The table below lists the change in volume per atom, substitution energy and distance to the site's neighbours of 10 point defects in crystals that contain ruthenium, all calculated with r2SCAN in VASP.

```
crystal	crystal structure	defect	change in volume (%)	substitution energy (eV)	mean distance to neighbours (Å)
RuO2	rutile	N-doped, cell of 24 atoms	0.35	2.559	1.8914
AlCuRu	half-Heusler	Ga-doped, cell of 24 atoms	-0.01	0.328	2.4320
AlRu	CsCl type	Ge-doped, cell of 32 atoms	-0.01	0.548	2.5555
Al4CoPtRu2	P4/mmm	Fe-doped, cell of 32 atoms	0.06	0.596	2.5572
Al3Ru4Mo	I4/mmm	Ir-doped, cell of 32 atoms	0.11	-0.639	2.6284
Al2CuRu	P4/mmm	Cd-doped, cell of 32 atoms	1.63	1.911	2.6577
RuGe	P2_13	Os-doped, cell of 32 atoms	0.21	0.698	2.7865
TaNbRu6	P4/mmm	Ag-doped, cell of 32 atoms	0.52	0.879	2.7904
ZrRuP	P-62m	Sb-doped, cell of 27 atoms	2.83	2.200	2.7983
TaNb2Ru2W	P4mm	Bi-doped, cell of 24 atoms	1.37	2.860	2.8394
```

Among these crystals, Bi-doped TaNb2Ru2W has the largest distance to the site's neighbours, 2.8394 Å, and N-doped RuO2 the smallest distance to the site's neighbours, 1.8914 Å. In most cases, a larger change in volume per atom goes together with a larger distance to the site's neighbours. One deviation concerns N-doped RuO2 and Fe-doped Al4CoPtRu2, where the change in volume per atom is larger for N-doped RuO2 (0.35 %, compared with 0.06 % for Fe-doped Al4CoPtRu2) but the distance to the site's neighbours of N-doped RuO2 (1.8914 Å) is smaller than that of Fe-doped Al4CoPtRu2 (2.5572 Å). Likewise, Cd-doped Al2CuRu shows the larger change in volume per atom when compared with Ag-doped TaNbRu6 (1.63 % and 0.52 %, respectively), but its distance to the site's neighbours is smaller (2.6577 Å against 2.7904 Å).